I ran 8 crystals that contain bismuth through GPAW at the PBE+D3(BJ) level. The table gives their mean nearest-neighbour distance, density and density of states near the Fermi level. I didn't calculate the mean atomic mass. It's taken from the formula of each crystal.

\begin{tabular}{lrrrr}
\hline
crystal & mean nearest-neighbour distance (Å) & density (g/cm³) & mean atomic mass (u) & DOS within 0.2 eV of the Fermi level (states/eV per atom) \\
\hline
VBiC2 (P3m1) & 2.102 & 7.7 & 71.0 & 0.49 \\
NbBiC2 (P6\_3mc) & 2.117 & 7.4 & 81.5 & 0.18 \\
In2BiF (P4/nmm) & 2.800 & 7.5 & 114.4 & 0.27 \\
AuBiS2 (P3m1) & 2.591 & 7.3 & 117.5 & 0.24 \\
LuIn2Bi2As (P-6m2) & 2.771 & 6.9 & 149.6 & 0.06 \\
InBi (NiAs type) & 3.131 & 8.9 & 161.9 & 0.60 \\
BiI (rock salt) & 3.320 & 7.6 & 167.9 & 0.84 \\
Bi2Te (P4/nmm) & 3.221 & 10.1 & 181.9 & 0.60 \\
\hline
\end{tabular}

If you sort by density, the density of states near the Fermi level mostly rises along with it. A higher density tends to mean a higher density of states near the Fermi level. BiI and InBi are a counterexample. With 8.9 g/cm³ against 7.6 g/cm³, InBi has the higher density. But its density of states near the Fermi level is lower: 0.60 states/eV per atom, against 0.84 states/eV per atom for BiI. Compare VBiC2 and BiI. Their densities are close, 7.7 g/cm³ and 7.6 g/cm³. Their densities of states near the Fermi level, 0.49 states/eV per atom and 0.84 states/eV per atom, are clearly apart.